Calculations with r2SCAN+rVV10 in VASP provided the Fermi velocity, density of states near the Fermi level and volume per atom of 6 crystals of space group P6/mmm, which are listed in the table below. The mean atomic mass in the table is not a calculated result but follows directly from the chemical formula.

```
crystal  mean Fermi velocity (×10⁵ m/s)  DOS within 0.2 eV of the Fermi level (states/eV per atom)  mean atomic mass (u)  volume per atom (Å³)
TaB2                                9.1                                                      0.315                  67.5                   9.1
NbB2                                8.5                                                      0.323                  38.2                   9.3
VB2                                 5.1                                                      0.378                  24.2                   7.8
MoB2                                6.7                                                      0.475                  39.2                   8.7
SnSb                               14.1                                                      0.485                 120.2                  27.7
PbSb                               13.6                                                      0.535                 164.5                  30.0
```

The largest volume per atom in the table belongs to PbSb (30.0 Å³), the smallest to VB2 (7.8 Å³). A crystal with a higher Fermi velocity usually also has a larger volume per atom, with some exceptions. TaB2 and NbB2 run against this tendency. TaB2 has the higher Fermi velocity of the two (9.1 ×10⁵ m/s and 8.5 ×10⁵ m/s), while its volume per atom is smaller (9.1 Å³ and 9.3 Å³). Along VB2 7.8 Å³, NbB2 9.3 Å³, TaB2 9.1 Å³, where only one element changes down its group, the volume per atom follows no single direction.